**Band gaps computed for crystals that contain sulfur**

We calculated the band gaps of 9 crystals that contain sulfur with WC, using Elk. The results are listed below. Structure relaxation was done separately, with PBE, before these runs. Unlike the other columns, the mean atomic mass is fixed by the formula alone.

| crystal | structure | mean atomic mass (u) | band gap (eV) |
|---|---|---|---|
| ZnCd2SeS2 | P3m1 | 72.22 | 0.5 |
| Cd2Hg2SeS3 | P3m1 | 100.14 | 0.0 |
| Cs2BaHfS4 | P-3m1 | 88.73 | 0.0 |
| Li2ZnSnS4 | I-4 | 40.78 | 2.0 |
| CdZnS2 | P3m1 | 60.48 | 1.2 |
| Cd4SeS3 | P-43m | 78.10 | 0.7 |
| Li3SI | R3 | 35.96 | 3.4 |
| Cs2BaZrS4 | P-3m1 | 77.83 | 0.0 |
| MgS | rock salt | 28.18 | 2.7 |

The band gap and the mean atomic mass tend to move in opposite directions: a larger band gap usually comes with a lower mean atomic mass. Cd4SeS3 and ZnCd2SeS2 go against this tendency. Cd4SeS3 has the larger band gap (0.7 eV against 0.5 eV), yet its mean atomic mass is higher: 78.10 u against 72.22 u. The mean band gap is 0.4 eV among the 3 crystals that contain selenium and 1.6 eV among the rest.